A comparison of longitudinal speed of sound, Young's modulus, formation energy and Debye temperature in crystals that contain iron

The 10 crystals that contain iron considered here were each calculated with PET-OMat-S, using UPET, and their longitudinal speed of sound, Young's modulus, formation energy and Debye temperature are collected in the table.

| crystal | structure | longitudinal speed of sound (km/s) | Young's modulus (GPa) | formation energy (eV/atom) | elastic Debye temperature (K) |
|---|---|---|---|---|---|
| Th2GdFe9 | R3m | 3.66 | 85 | -0.0349 | 238.23 |
| GdMgFe4 | F-43m | 4.03 | 112 | 0.0293 | 335.21 |
| Fe2CoPt | P2/m | 4.59 | 183 | -0.0542 | 345.40 |
| Mn2Fe2CoNi | P4mm | 4.76 | 153 | 0.0584 | 402.16 |
| MnFeCo2Ni2Pt2 | P4/mmm | 4.90 | 224 | -0.1250 | 381.70 |
| MnFe2Ni2Pd3 | Amm2 | 5.05 | 163 | -0.0594 | 359.91 |
| HfMn3Fe3Ge6 | P2 | 5.27 | 204 | -0.2746 | 422.91 |
| Fe3Co4Pd | Pm | 5.44 | 167 | 0.0290 | 386.73 |
| Fe14CoPd | Pm-3m | 5.56 | 198 | 0.0090 | 444.57 |
| LuFe4P12 | Im-3 | 7.50 | 278 | -0.5921 | 632.77 |

Crystals with a higher formation energy tend to have a lower Young's modulus, although the trend is not without exceptions. One departure from the trend concerns Fe14CoPd and MnFe2Ni2Pd3. With 0.0090 eV/atom against -0.0594 eV/atom, Fe14CoPd has the higher formation energy, but its Young's modulus (198 GPa) is higher than that of MnFe2Ni2Pd3 (163 GPa).

Mn2Fe2CoNi and Th2GdFe9 likewise do not follow the tendency. Mn2Fe2CoNi shows the higher formation energy, 0.0584 eV/atom compared with -0.0349 eV/atom for Th2GdFe9, but its Young's modulus, 153 GPa, is higher than the 85 GPa of Th2GdFe9. The formation energy ranges from -0.5921 eV/atom for LuFe4P12 to 0.0584 eV/atom for Mn2Fe2CoNi.